Crystals that contain arsenic, calculated bulk modulus and Young's modulus

The table lists bulk modulus and Young's modulus for 10 crystals that contain arsenic, calculated with PET-MAD-S 1.6 in UPET 0.3.1. Mean atomic masses are taken from the formulas, not from the calculations.

\begin{tabular}{lrrrr}
\hline
crystal & structure & bulk modulus (GPa) & Young's modulus (GPa) & mean atomic mass (u) \\
\hline
BeGeAs2 & I-42d & 70.02 & 123 & 57.87 \\
Ga3As2P & Imm2 & 66.94 & 106 & 65.00 \\
CdSnAsP & I2\_12\_12\_1 & 57.49 & 65 & 84.25 \\
Al3In2Sb2As3 & Cm & 55.64 & 73 & 77.89 \\
AlIn3SbAs3 & P3m1 & 54.93 & 67 & 89.75 \\
In8SbAs6P & Cm & 54.65 & 62 & 95.05 \\
GaIn5Sb3AsP2 & Pm & 51.81 & 64 & 95.50 \\
AlGa6InSb6As2 & Imm2 & 49.92 & 71 & 90.03 \\
CuAsS2 & Pnma & 33.88 & 52 & 50.65 \\
Sr2AsBr & R-3m & 30.20 & 49 & 82.52 \\
\hline
\end{tabular}

A higher bulk modulus generally goes with a higher Young's modulus in this set. Against this tendency, CdSnAsP has a higher bulk modulus than AlGa6InSb6As2 (57.49 GPa against 49.92 GPa) and still a lower Young's modulus (65 GPa against 71 GPa). The Young's modulus is highest for BeGeAs2, at 123 GPa, and lowest for Sr2AsBr, at 49 GPa.